Below are the elastic constant C11 and Debye temperature of 19 crystals of three elements. They come from SevenNet-l3i5 calculations in SevenNet. The mean atomic mass comes from the chemical formula, not from the calculations.

```
crystal          structure  mean atomic mass (u)  C11 (GPa)  elastic Debye temperature (K)
TiCrN2              P4/mmm                 31.97     344.73                          619.6
TaVC2               P4/mmm                 63.98     510.73                          587.4
ZrHfN2              P4/mmm                 74.43     407.46                          497.0
YInN2             I4_1/amd                 57.94     222.29                          468.0
HfMo2N3              P-3m1                 68.74     420.45                          461.1
Co2NiCu             I4/mmm                 60.03     285.98                          457.4
Lu3AlO6                R-3                 64.79     292.01                          423.9
Sr4ZrO6               R-3c                 48.88     127.82                          389.1
AlAsO4              P3_221                 27.65      51.53                          371.8
NbMoN                 P3m1                 67.62     275.01                          368.8
Rb2Zr2O5            P4/mmm                 48.15     156.71                          361.7
GeSb2O6                 R3                 45.79      93.80                          320.4
MnFePt6              Fm-3m                160.16     326.50                          307.1
Zn2SeS               P-4m2                 60.45     106.18                          281.4
BaZn4Si3            P4/mmm                 60.39      76.71                          256.3
KSnF3     cubic perovskite                 42.96      84.61                          254.5
Co2IrSi6             P-3m1                 53.18     191.01                          245.9
HfNbNi2             P4/mmm                 97.20     190.56                          221.7
BaAl4Si3            P4/mmm                 41.19      48.84                          190.3
```

For elastic constant C11, TaVC2 stands at the top with 510.73 GPa. BaAl4Si3 stands at the bottom with 48.84 GPa. In most cases, a higher Debye temperature goes with a higher elastic constant C11.

Compare AlAsO4 with Co2IrSi6. The Debye temperature of AlAsO4 is higher, at 371.8 K against 245.9 K. But its elastic constant C11 is lower, at 51.53 GPa against 191.01 GPa. The 5 crystals that contain nitrogen have a mean elastic constant C11 of 333.99 GPa. The others have a mean of 181.64 GPa. AlAsO4 and NbMoN nearly match in Debye temperature: 371.8 K against 368.8 K. In elastic constant C11 they do not: 51.53 GPa against 275.01 GPa.